# Fluorine-doped crystals that contain oxygen: substitution energy and maximum gap near the Fermi level

Here are substitution energy and maximum gap near the Fermi level for 6 fluorine-doped crystals that contain oxygen. None of these are measured. They were calculated with r2SCAN in VASP.

```
crystal      crystal structure                     defect  substitution energy (eV)  max. gap near the Fermi level (eV)
K6Si2O7                 P2_1/c  F-doped, cell of 30 atoms                       1.5                               3.533
Ba3SrMo4O16                 P1  F-doped, cell of 48 atoms                       0.3                               3.063
Mg2ZnCdO4                 P3m1  F-doped, cell of 32 atoms                      -0.1                               0.823
WO3                    P-42_1m  F-doped, cell of 32 atoms                      -0.9                               1.213
MgZn2O3                   P3m1  F-doped, cell of 24 atoms                       0.6                               1.443
Hf3Ti3N4O6                Amm2  F-doped, cell of 48 atoms                       0.2                               2.403
```

- The substitution energy ranges from -0.9 eV for F-doped WO3 to 1.5 eV for F-doped K6Si2O7.
- There is a tendency here. A higher substitution energy mostly means a larger maximum gap near the Fermi level.
- Compare F-doped Mg2ZnCdO4 with F-doped WO3. F-doped Mg2ZnCdO4 has the higher substitution energy: -0.1 eV against -0.9 eV. Its maximum gap near the Fermi level is smaller, though: 0.823 eV against 1.213 eV.

Two conventions apply. The defects are neutral, and atoms are exchanged with the pure elements.